### Exercise: defect formation energy and density of states near the Fermi level for point defects in crystals that contain silicon

We look at 12 point defects in crystals that contain silicon. The table gives their defect formation energy and density of states near the Fermi level. The values were calculated in VASP with r2SCAN.

| crystal | crystal structure | defect | defect formation energy (eV) | DOS within 0.4 eV of the Fermi level (states/eV per atom) |
|---|---|---|---|---|
| BaPtSi3 | I4mm | Ba vacancy, cell of 24 atoms | 3.56 | 0.34 |
| SiGe4Sn | P3m1 | Sn-on-Ge antisite (next to 3 Ge and 1 Sn), cell of 24 atoms | 0.14 | 0.05 |
| Si2GeC | P3m1 | Ge-on-Si antisite (4-fold site), cell of 36 atoms | 0.58 | 0.16 |
| Co3NiSi8 | Pm-3m | Ni-on-Si antisite, cell of 24 atoms | 1.23 | 0.37 |
| ThIr2Si2 | P4/nmm | B interstitial, cell of 31 atoms | 1.77 | 0.37 |
| SiGe2Pb | Cm | Ge vacancy (site 3 of 4), cell of 31 atoms | 1.57 | 0.23 |
| CoNi3Si8 | Pmmm | Co-on-Ni antisite (site 2 of 2), cell of 24 atoms | -0.44 | 0.15 |
| SiGe2Sn | P3m1 | Si-on-Ge antisite (site 4 of 4), cell of 32 atoms | 0.09 | 0.16 |
| Zr2SiC | Pmc2_1 | C-on-Si antisite, cell of 32 atoms | 0.59 | 0.30 |
| Si3Ge6Sn | R3m | O interstitial, cell of 31 atoms | -2.37 | 0.04 |
| Zr2PtIr3Si4 | P-4m2 | Ir-on-Zr antisite, cell of 40 atoms | 3.88 | 0.38 |
| W3MoSi8 | Cmmm | W vacancy (site 1 of 2), cell of 23 atoms | 3.88 | 0.19 |

Sort the crystals by density of states near the Fermi level. The defect formation energy then mostly grows as well. So a higher density of states near the Fermi level tends to mean a higher defect formation energy. The trend has exceptions. One is the Ni-on-Si antisite in Co3NiSi8. Its density of states near the Fermi level is 0.37 states/eV per atom, above the 0.19 states/eV per atom of the W vacancy in W3MoSi8. But its defect formation energy, 1.23 eV, is lower than the 3.88 eV of the W vacancy in W3MoSi8. Take the 3 crystals that contain tin. Their density of states near the Fermi level is 0.08 states/eV per atom on average. The remaining crystals average 0.28 states/eV per atom. The density of states near the Fermi level ranges from 0.04 states/eV per atom for the O interstitial in Si3Ge6Sn to 0.38 states/eV per atom for the Ir-on-Zr antisite in Zr2PtIr3Si4.

The defect energies are for neutral defects. Atoms that are added or removed are exchanged with the pure elements.